### Table of Young's modulus, bulk modulus and volume per atom for crystals of space group P4/mmm

The table below lists the Young's modulus, bulk modulus and volume per atom of 9 crystals of space group P4/mmm. All values were calculated with PBEsol in VASP 6.6.1.

<table>
<tr><th>crystal</th><th>Young's modulus (GPa)</th><th>bulk modulus (GPa)</th><th>volume per atom (Å³)</th></tr>
<tr><td>FeNiPd2</td><td>229.37</td><td>203</td><td>12.94</td></tr>
<tr><td>NbAu3</td><td>134.11</td><td>185</td><td>16.95</td></tr>
<tr><td>NiPd2Sn</td><td>192.37</td><td>181</td><td>14.69</td></tr>
<tr><td>HfTiAsC</td><td>259.29</td><td>167</td><td>15.02</td></tr>
<tr><td>KLuSn2O6</td><td>223.61</td><td>161</td><td>12.89</td></tr>
<tr><td>ZrHfGe2</td><td>134.38</td><td>123</td><td>19.57</td></tr>
<tr><td>Mg2AuRh</td><td>143.45</td><td>116</td><td>15.69</td></tr>
<tr><td>Mg3ZnSe2S2</td><td>119.80</td><td>76</td><td>18.39</td></tr>
<tr><td>Mg4SiSn</td><td>82.63</td><td>50</td><td>23.22</td></tr>
</table>

The largest volume per atom in the table belongs to Mg4SiSn (23.22 Å³). The smallest volume per atom belongs to KLuSn2O6 (12.89 Å³). The Young's modulus and the volume per atom tend to run in opposite directions here. Where the Young's modulus is higher, the volume per atom is mostly smaller. Compare HfTiAsC with KLuSn2O6: the Young's modulus of HfTiAsC is higher (259.29 GPa against 223.61 GPa), while its volume per atom is larger (15.02 Å³ against 12.89 Å³). This runs against the tendency.